Calculations with rSCAN in VASP give the band gap, lattice parameter a and density listed below for 7 crystals of space group I4/mmm that contain carbon. The mean atomic mass is not a result of the calculations, but follows directly from the formula.

```
crystal   mean atomic mass (u)  band gap (eV)  a (Å)  density (g/cm³)
ZrHf2C3                   80.7           0.00   3.29            10.64
LuNi2B2C                  54.3           0.00   3.44             8.67
MgC2                      16.1           1.95   3.60             2.21
LaNi2B2C                  48.3           0.00   3.78             6.93
CaC2                      21.4           1.64   3.86             2.23
SrC2                      37.2           1.97   4.10             3.25
BaC2                      53.8           1.90   4.39             3.84
```

As a general tendency, the density is lower where the band gap is larger. An exception is found in SrC2 and MgC2: although the band gap of SrC2 is larger (1.97 eV against 1.95 eV), its density is higher than that of MgC2 (3.25 g/cm³ against 2.21 g/cm³). For MgC2 1.95 eV, CaC2 1.64 eV, SrC2 1.97 eV, BaC2 1.90 eV, where one element is replaced by the next one down its group, the band gap does not follow a single direction.